For 8 crystals that contain tungsten, we calculated the volume per atom and density with PBE, using the unnamed plane-wave code. The results are collected in the following table.

| crystal | structure | volume per atom (Å³) | density (g/cm³) |
|---|---|---|---|
| WO | zinc blende | 14.1 | 11.81 |
| CsW | zinc blende | 31.3 | 8.40 |
| Al6W | Fmm2 | 17.9 | 4.58 |
| PtWS4 | P4/mmm | 17.0 | 8.24 |
| CoW3 | Cu3Au type | 14.8 | 17.10 |
| W3Si | I4/mmm | 15.4 | 15.66 |
| AgW | Fd-3m | 16.9 | 14.36 |
| MgW | Cmmm | 17.2 | 10.07 |

In most cases, the crystal with the larger volume per atom has the lower density. This does not hold for W3Si and WO. The volume per atom of W3Si is larger (15.4 Å³ against 14.1 Å³), but its density of 15.66 g/cm³ is higher than the 11.81 g/cm³ of WO. For W3Si the volume per atom is larger than for WO, yet the density is higher. The mean atomic mass explains this: 144.9 u for W3Si against 99.9 u for WO. Density is mass over volume per atom, so the heavier atoms win. Although PtWS4 and AgW are close in volume per atom, at 17.0 Å³ and 16.9 Å³, their density is quite different (8.24 g/cm³ and 14.36 g/cm³).